Data for films with (001) faces that contain oxygen: calculated ionisation energy, surface energy, band gap and electron affinity

The following data cover 13 films with (001) faces that contain oxygen. For each, the table gives the ionisation energy, surface energy, band gap and electron affinity, calculated with LDA in CP2K 2026.2.

| crystal | crystal structure | film | ionisation energy (eV) | surface energy (J/m²) | band gap (eV) | electron affinity (eV) |
|---|---|---|---|---|---|---|
| CaMoO4(001) | I4_1/a | 11.1 Å | 7.7 | 0.73 | 3.261 | 4.424 |
| SiGeO4(001) | P2_1/c | 7.0 Å | 7.4 | 2.20 | 3.007 | 4.425 |
| GeO2(001) | rutile | 8.7 Å | 7.1 | 2.44 | 0.782 | 6.363 |
| MgSiO3(001) | Pnma | 9.5 Å | 7.1 | 1.81 | 3.568 | 3.558 |
| AlGaO3(001) | C2/m | 11.1 Å | 7.0 | 1.57 | 1.930 | 5.078 |
| Al2O3(001) | C2/m | 10.9 Å | 6.9 | 1.94 | 2.960 | 3.936 |
| SnO2(001) | Fd-3m | 4.5 Å | 6.8 | 1.06 | 1.312 | 5.485 |
| Al2Ge2O7(001) | C2/c | 4.6 Å | 6.7 | 1.70 | 3.476 | 3.213 |
| TiO2(001) | I4_1/amd | 9.7 Å | 6.4 | 1.42 | 1.379 | 5.042 |
| SnSO(001) | P2_13 | 5.7 Å | 6.0 | 0.54 | 0.417 | 5.582 |
| MgO(001) | rock salt | 6.2 Å | 5.5 | 1.20 | 3.813 | 1.726 |
| ZrSO(001) | P2_13 | 11.3 Å | 4.9 | 1.78 | 1.815 | 3.107 |
| NaSbO2(001) | C2/c | 8.7 Å | 4.8 | 0.59 | 1.609 | 3.191 |

Among these crystals the electron affinity is largest for GeO2(001) and smallest for MgO(001), with values of 6.363 eV and 1.726 eV. As a rule, crystals with a larger electron affinity have a smaller band gap, though the tendency is not strict. CaMoO4(001) and ZrSO(001) show an exception. The electron affinity is larger for CaMoO4(001) (4.424 eV, against 3.107 eV for ZrSO(001)), yet the band gap of CaMoO4(001) is larger: 3.261 eV against 1.815 eV. Although the electron affinity of Al2Ge2O7(001) (3.213 eV) is close to that of NaSbO2(001) (3.191 eV), their band gaps are well apart, at 3.476 eV and 1.609 eV.